# Lattice parameter a and density for a set of crystals of space group I4mm that contain selenium

Calculations with PBE in SIESTA 5.4.2 were carried out for 6 crystals of space group I4mm that contain selenium. The table gives the resulting lattice parameter a and density. The mean atomic mass is derived from the formula alone and does not come from the calculations.

| crystal | a (Å) | density (g/cm³) | mean atomic mass (u) |
|---|---|---|---|
| TaSbSe5 | 6.66 | 3.49 | 99.65 |
| VMoSe5 | 6.66 | 3.51 | 77.39 |
| TaVSe5 | 6.73 | 3.92 | 89.54 |
| TaNbSe5 | 6.86 | 3.96 | 95.53 |
| HfWSe5 | 6.86 | 4.42 | 108.17 |
| FeCo8Se3S5 | 7.01 | 6.13 | 54.38 |

A higher density generally goes together with a larger lattice parameter a in this table.